# Computed effective electron mass and band gap for crystals that contain sulfur

The effective electron mass and band gap of 13 crystals that contain sulfur were computed at the PBEsol level with VASP. The table below gives the results.

| crystal | electron mass (mₑ) | band gap (eV) |
|---|---|---|
| SrMoS4 (I4_1/a) | 0.86 | 0.71 |
| ScCu3S3 (R-3) | 0.83 | 0.93 |
| CsKS3 (Cmc2_1) | 0.70 | 1.39 |
| Be4SeS3 (P-43m) | 0.34 | 2.44 |
| Na4Mg2SeS3 (P1) | 0.28 | 2.51 |
| Ba2ZrHfS6 (P2_1/c) | 0.27 | 1.00 |
| HfAg4Se2S2 (P-42_1m) | 0.26 | 0.91 |
| MgAg2SiS4 (Aem2) | 0.21 | 1.43 |
| Zn6BeHgS8 (P3m1) | 0.20 | 1.21 |
| LiBeAgS2 (I-4m2) | 0.20 | 1.53 |
| Zn2GaAgS4 (Aem2) | 0.14 | 0.70 |
| CdZnS2 (Pm) | 0.14 | 1.27 |
| Cd3Te2S (Imm2) | 0.06 | 0.49 |

No clear relation between the effective electron mass and the band gap appeared in this table. Across the table, the effective electron mass ranged from 0.06 mₑ for Cd3Te2S to 0.86 mₑ for SrMoS4. Measured band gaps are usually larger than those calculated with PBEsol.